**Results for crystals that contain aluminium, band gaps**

Below are the band gaps for 10 crystals that contain aluminium, calculated with HSE06@PBE as implemented in GPAW. Before these calculations, all structures had been relaxed with r2SCAN. Unlike the other columns, the mean atomic mass is simply worked out from the formula.

```
crystal	mean atomic mass (u)	band gap (eV)
Al6Sb3As2P (Pm)	59	1.27
Ga3AlAs4 (P-43m)	67	1.55
AlBiO3 (R3m)	57	4.10
BaHfAl2O6 (P4/mmm)	47	3.83
AlBN2 (R3m)	16	4.54
SrLaAlO4 (I4mm)	45	4.98
AlGa2P3 (Cc)	43	2.29
AlIn2P3 (Imm2)	58	2.08
AlGa2Sb3 (Pm)	89	0.94
LuHfAlO5 (Amm2)	58	5.60
```

Crystals with a higher mean atomic mass tend to have a smaller band gap, though the trend is not strict. The trend breaks for LuHfAlO5 relative to AlGa2P3, where a higher mean atomic mass (58 u rather than 43 u) comes with a band gap that is larger, namely 5.60 eV rather than 2.29 eV. Looking at the band gap, the extremes are LuHfAlO5 at 5.60 eV and AlGa2Sb3 at 0.94 eV. Splitting the table, the 4 crystals that contain oxygen come to a mean band gap of 4.63 eV, and the others to 2.11 eV.